# Table of formation energy and mean nearest-neighbour distance for crystals of space group P422

Here we look at 9 crystals of space group P422. Their formation energy and mean nearest-neighbour distance were calculated in GPAW with PBEsol, and the table below shows the results.

```
crystal     formation energy (eV/atom)  mean nearest-neighbour distance (Å)
ZrMoTe8                        −0.3687                                2.833
In8Cu2AgAu                     −0.0799                                2.816
TaNbSe8                        −0.5706                                2.559
Nb8Ni2SiSb                     −0.2288                                2.552
ZrVS8                          −0.7317                                2.219
ZrHfSn2O8                      −2.5856                                2.031
ZrHfV2O8                       −2.8931                                1.886
ZrHfGe2O8                      −2.6265                                1.869
ZrHfSi2O8                      −3.0991                                1.764
```

There is a general tendency in the table for the mean nearest-neighbour distance to increase as the formation energy increases. Not every pair follows the trend. Compare In8Cu2AgAu and ZrMoTe8: the formation energy is −0.0799 eV/atom for In8Cu2AgAu and −0.3687 eV/atom for ZrMoTe8, while the mean nearest-neighbour distance is 2.816 Å and 2.833 Å, so here the mean nearest-neighbour distance is smaller for the crystal whose formation energy is higher. The mean nearest-neighbour distance is largest for ZrMoTe8, at 2.833 Å, and smallest for ZrHfSi2O8, at 1.764 Å. In ZrHfSi2O8 1.764 Å, ZrHfGe2O8 1.869 Å, ZrHfSn2O8 2.031 Å, where only one element changes down a group of the periodic table, each step brings a higher mean nearest-neighbour distance.